**Computed maximum zone-centre phonon frequency without LO shift and volume per atom across crystals of the CsCl type that contain molybdenum**

This section collects maximum zone-centre phonon frequency without LO shift and volume per atom for 7 crystals of the CsCl type that contain molybdenum. The values are results of EAM calculations carried out with LAMMPS 22 Jul 2025. The mean atomic mass listed in the table is not a calculated result. It follows directly from the chemical formula.

| crystal | max. phonon at Γ, no LO shift (cm⁻¹) | mean atomic mass (u) | volume per atom (Å³) |
|---|---|---|---|
| CoMo | 236.9 | 77 | 13.702 |
| NiMo | 231.9 | 77 | 13.747 |
| WMo | 195.5 | 140 | 15.899 |
| TiMo | 247.1 | 72 | 16.375 |
| AgMo | 194.1 | 102 | 16.427 |
| AuMo | 152.7 | 146 | 16.634 |
| TaMo | 173.8 | 138 | 16.724 |

There is a general tendency for the maximum zone-centre phonon frequency without LO shift to be lower in crystals whose volume per atom is larger. Not every pair follows the rule. For TiMo the volume per atom is 16.375 Å³ and for NiMo it is 13.747 Å³, yet the maximum zone-centre phonon frequency without LO shift of TiMo (247.1 cm⁻¹) is higher than that of NiMo (231.9 cm⁻¹).